Here I collect 15 nitrogen interstitials in crystals that contain nitrogen together with their maximum atomic spin moment, gap between filled and empty levels and defect formation energy. All values come from my own PBEsol calculations in Quantum ESPRESSO.

```
crystal     crystal structure                                                                     defect  max. spin moment of an atom (μB)  gap between filled and empty levels (eV)  defect formation energy (eV)
GaN               zinc blende                                           N interstitial, cell of 33 atoms                               0.2                                     0.000                         5.984
YAl4GaN6                   Cm                                           N interstitial, cell of 37 atoms                               0.3                                     0.000                         3.071
Hf3N4                   I-43d                                           N interstitial, cell of 29 atoms                               0.1                                     0.000                         4.160
Sc3GaInN5                  Cm                                           N interstitial, cell of 31 atoms                               0.2                                     0.254                         2.517
AlGa3In2N6                 Cm                                           N interstitial, cell of 25 atoms                               0.3                                     0.000                         3.667
GaAl3N4                    Pm                                           N interstitial, cell of 33 atoms                               0.3                                     0.337                         4.386
Si2GeN4                    Cc                                           N interstitial, cell of 29 atoms                               0.2                                     0.430                         3.879
Hf3Ge3N8                   R3                                           N interstitial, cell of 29 atoms                               0.2                                     0.330                         1.431
Ge2SiN4                    Cc                                           N interstitial, cell of 29 atoms                               0.2                                     0.153                         3.559
RbC2N3                   Pbcm                                           N interstitial, cell of 25 atoms                               0.1                                     0.751                         2.400
Ga2InN3                  P3m1                                           N interstitial, cell of 25 atoms                               0.2                                     0.000                         3.896
AlGaPN                   P3m1                                           N interstitial, cell of 37 atoms                               0.1                                     0.000                         0.465
GaAlN2                   C222  N interstitial, −1.5% biaxial strain in the (110) plane, cell of 33 atoms                               0.2                                     0.289                         4.961
Si3N4                   I-43d                                           N interstitial, cell of 29 atoms                               0.2                                     0.124                         4.661
InAlN2                   P3m1                                           N interstitial, cell of 37 atoms                               0.2                                     0.429                         2.894
```

Among the 8 crystals that contain gallium, the gap between filled and empty levels averages 0.110 eV. Among the others it averages 0.317 eV. A plot of defect formation energy against gap between filled and empty levels for these crystals would show no clear trend. The defects are neutral, and their energies are for atoms exchanged with the pure elements.